**Point defects in crystals that contain oxygen and their distance to the site's neighbours, change in volume per atom and substitution energy**

The table lists the distance to the site's neighbours, change in volume per atom and substitution energy of 9 point defects in crystals that contain oxygen. All values were calculated with PET-OMat-S in UPET 0.3.1.

| crystal | crystal structure | defect | mean distance to neighbours (Å) | change in volume (%) | substitution energy (eV) |
|---|---|---|---|---|---|
| HfPbO3 | R3c | Ag-doped, cell of 30 atoms | 2.692 | -2.76 | 2.5 |
| SbO2 | C2/c | Te-doped, cell of 36 atoms | 2.054 | -0.62 | 1.7 |
| SrTiO3 | cubic perovskite | La-doped, cell of 40 atoms | 2.738 | 0.08 | -1.4 |
| Ag2O | CdI2 type | Hg-doped, cell of 27 atoms | 2.362 | 1.09 | -0.3 |
| LiTiO2 | R-3m | Zn-doped, cell of 28 atoms | 2.129 | 1.24 | 3.3 |
| Mg4TeO7 | F-43m | Ga-doped, cell of 24 atoms | 1.868 | 2.08 | 1.4 |
| Na2TaO3 | C2/m | Pb-doped, cell of 36 atoms | 2.511 | 3.54 | 4.1 |
| AlAuO2 | P6_3/mmc | Cd-doped, cell of 32 atoms | 2.184 | 4.10 | 6.3 |
| Li2SiO3 | Cmc2_1 | In-doped, cell of 36 atoms | 2.062 | 5.36 | 6.8 |

Crystals with a higher substitution energy mostly have a larger change in volume per atom as well. This is a tendency, not a strict rule. One exception is Ag-doped HfPbO3 against Hg-doped Ag2O. Ag-doped HfPbO3 has the higher substitution energy (2.5 eV against -0.3 eV). Yet its change in volume per atom is smaller: -2.76 % against 1.09 %. The highest substitution energy in the table is that of In-doped Li2SiO3. The lowest is that of La-doped SrTiO3.